### Calculated gap between filled and empty levels and maximum atomic spin moment of point defects in crystals that contain silicon

All the values in the table below come from calculations, not measurements: PBE+D3 in VASP was used to work out the gap between filled and empty levels and maximum atomic spin moment of 7 point defects in crystals that contain silicon. These calculations start from crystal structures that had been relaxed with another method, namely PBE.

```
crystal   crystal structure                                      defect  gap between filled and empty levels (eV)  max. spin moment of an atom (μB)
Si2GeO6                  C2                  Al-doped, cell of 36 atoms                                      0.00                             0.152
Si5GeN8                 I-4  Si vacancy (site 1 of 2), cell of 27 atoms                                      0.00                             0.482
Si4SnC5                 R3m  Si vacancy (site 1 of 4), cell of 29 atoms                                      0.00                             0.001
SiO2                     C2                  Sb-doped, cell of 24 atoms                                      0.59                             0.221
Si3N4                 I-43d                                     6.25% C                                      0.89                             0.346
Si3Ge3N8                 Pm  Ge vacancy (site 2 of 3), cell of 41 atoms                                      0.00                             0.723
SiC                  P6_3mc            C interstitial, cell of 73 atoms                                      0.07                             0.343
```

The maximum atomic spin moment ranges from 0.001 μB for the Si vacancy in Si4SnC5 up to 0.723 μB for the Ge vacancy in Si3Ge3N8. For these crystals, the maximum atomic spin moment and the gap between filled and empty levels do not appear to be related in any clear way. Si3N4 with 6.25% C and the C interstitial in SiC have nearly the same maximum atomic spin moment (0.346 μB and 0.343 μB), but their gap between filled and empty levels differs clearly: 0.89 eV against 0.07 eV.